### Table of crystals of space group I-42d with their maximum zone-centre phonon frequency without LO shift, minimum optical phonon frequency and mean nearest-neighbour distance

For 9 crystals of space group I-42d, the table gives maximum zone-centre phonon frequency without LO shift, minimum optical phonon frequency and mean nearest-neighbour distance. Everything in it was computed with PBEsol in the unnamed code.

| crystal | max. phonon at Γ, no LO shift (cm⁻¹) | min. optical phonon at Γ (cm⁻¹) | mean nearest-neighbour distance (Å) |
|---|---|---|---|
| InSn3 | 145 | 19.8 | 3.0093 |
| ZnSnSb2 | 201 | 43.2 | 2.6748 |
| InCuSe2 | 211 | 56.3 | 2.4491 |
| ZnSnAs2 | 239 | 59.2 | 2.4925 |
| ZnSnP2 | 350 | 79.6 | 2.4000 |
| SiSnP2 | 483 | 56.3 | 2.3928 |
| SiS2 | 541 | 114.5 | 2.1410 |
| ZnSnN2 | 640 | 136.6 | 2.0489 |
| SiO2 | 1102 | 130.8 | 1.6195 |

InSn3 has the largest mean nearest-neighbour distance in the table (3.0093 Å), and SiO2 has the smallest mean nearest-neighbour distance (1.6195 Å). The mean nearest-neighbour distance and the maximum zone-centre phonon frequency without LO shift tend to move in opposite directions here. Where the mean nearest-neighbour distance is larger, the maximum zone-centre phonon frequency without LO shift is usually lower. ZnSnAs2 and InCuSe2 go against it. The mean nearest-neighbour distance of ZnSnAs2 is larger than that of InCuSe2 (2.4925 Å and 2.4491 Å), but the maximum zone-centre phonon frequency without LO shift of ZnSnAs2 is higher: 239 cm⁻¹ compared with 211 cm⁻¹.